### Refractive index and mean nearest-neighbour distance computed for crystals of space group Cmc2_1

This table contains calculated values of refractive index and mean nearest-neighbour distance for 7 crystals of space group Cmc2_1. The calculations used r2SCAN and were carried out in the unnamed plane-wave code.

```
crystal  long-wavelength refractive index  mean nearest-neighbour distance (Å)
YTaO4                               2.103                                1.996
Si2N2O                              1.787                                1.663
ScTaO4                              2.132                                1.951
LaTaO4                              2.166                                2.021
Cu2SiS3                             2.796                                2.172
Sc2GaN3                             2.547                                2.002
Li2SiO3                             1.601                                1.718
```

- In general, where the mean nearest-neighbour distance is larger, the refractive index is higher too.
- Compare YTaO4 (mean nearest-neighbour distance 1.996 Å, refractive index 2.103) with ScTaO4 (mean nearest-neighbour distance 1.951 Å, refractive index 2.132). Here the crystal with the larger mean nearest-neighbour distance has the lower refractive index.
- The largest value of refractive index is found for Cu2SiS3, the smallest for Li2SiO3. The two values are 2.796 and 1.601.